Computed density, formation energy and lattice parameter a of crystals of space group P3m1 that contain sulfur

The values below were calculated, not measured. They cover density, formation energy and lattice parameter a for 7 crystals of space group P3m1 that contain sulfur and were obtained with rev-vdW-DF2 in VASP 6.6.1. The mean atomic mass came from the formula, not from the calculations.

```
crystal      mean atomic mass (u)  density (g/cm³)  formation energy (eV/atom)  a (Å)
NbMo3Se3S5                     65             5.63                       −0.93  3.253
Nb2Mo2SeS7                     57             5.00                       −1.06  3.258
NbW3Se6S2                      99             8.11                       −0.71  3.302
Ti4TeSe4S3                     61             4.71                       −1.09  3.451
ZrWSnS6                        65             5.17                       −0.89  3.534
GaInGe2S5                      54             4.43                       −0.50  3.751
GaIn3Te2SeS                    98             5.24                       −0.37  4.100
```

Where the formation energy was higher, the lattice parameter a was mostly larger too. NbMo3Se3S5 and Ti4TeSe4S3 did not fit the tendency. NbMo3Se3S5 had the higher formation energy, −0.93 eV/atom against −1.09 eV/atom, and still the smaller lattice parameter a, 3.253 Å against 3.451 Å. In lattice parameter a, the table spanned 3.253 Å (NbMo3Se3S5) to 4.100 Å (GaIn3Te2SeS).